Listed are 7 crystals that contain scandium with their transverse speed of sound and refractive index, as calculated with PBEsol in VASP 6.6.1.

| crystal | transverse speed of sound (km/s) | long-wavelength refractive index |
|---|---|---|
| ScAlBi2O6 (R-3) | 3.11 | 2.55 |
| Sc3Al2InN6 (P31m) | 3.69 | 2.51 |
| CuScO2 (P6_3/mmc) | 3.16 | 2.46 |
| ScAl2GaN4 (P3m1) | 4.29 | 2.37 |
| ScNbGe2O8 (I-4m2) | 4.09 | 2.25 |
| BaSrScTaO6 (F-43m) | 3.84 | 2.21 |
| ScZn2Al3O8 (R-3m) | 4.55 | 1.95 |

Of the crystals listed, ScAlBi2O6 has the highest refractive index (2.55) and ScZn2Al3O8 the lowest refractive index (1.95). Where the refractive index is higher, the transverse speed of sound is mostly lower. The trend does not hold for ScAl2GaN4 and BaSrScTaO6. With 2.37 against 2.21, the refractive index of ScAl2GaN4 is higher, while its transverse speed of sound, 4.29 km/s against 3.84 km/s, is higher.

Not all of these crystals are necessarily possible to make. Calculations like these do not decide this, and some exist only on paper.